**Computed formation energy, lattice parameter a and density of selected crystals of space group P2 that contain silicon**

This table covers 11 crystals of space group P2 that contain silicon. For each of them it gives the formation energy, lattice parameter a and density. The values come from r2SCAN calculations run in the unnamed plane-wave code. Limitation: the calculations say nothing about whether the crystals can be made. Some exist only on paper.

\begin{tabular}{lrrr}
\hline
crystal & formation energy (eV/atom) & a (Å) & density (g/cm³) \\
\hline
TiVSi2Ge2 & -0.3311 & 4.791 & 5.87 \\
ZrTiWSi6 & -0.4249 & 4.775 & 6.23 \\
ZrTaVSi6 & -0.4346 & 4.747 & 6.25 \\
TaVSi4 & -0.4369 & 4.652 & 7.04 \\
TiNbWSi6 & -0.4559 & 4.708 & 6.54 \\
ZrTaNbSi6 & -0.5017 & 4.841 & 6.51 \\
SiSn2PbO8 & -1.7720 & 4.615 & 7.46 \\
SiSn3O8 & -2.0317 & 4.574 & 6.61 \\
HfSiSn2O8 & -2.4934 & 4.625 & 7.30 \\
TiSiO4 & -3.0731 & 5.244 & 2.38 \\
Zr2HfSi3O12 & -3.2093 & 5.868 & 3.79 \\
\hline
\end{tabular}

The lattice parameter a ranges from 4.574 Å for SiSn3O8 to 5.868 Å for Zr2HfSi3O12. Where the density is higher, the lattice parameter a is mostly smaller. ZrTaNbSi6 does not fit this pattern when set beside ZrTiWSi6. Its density is higher, 6.51 g/cm³ against 6.23 g/cm³. Its lattice parameter a is larger, 4.841 Å against 4.775 Å. The 3 crystals that contain tin have a mean lattice parameter a of 4.605 Å. The others have a mean of 4.953 Å.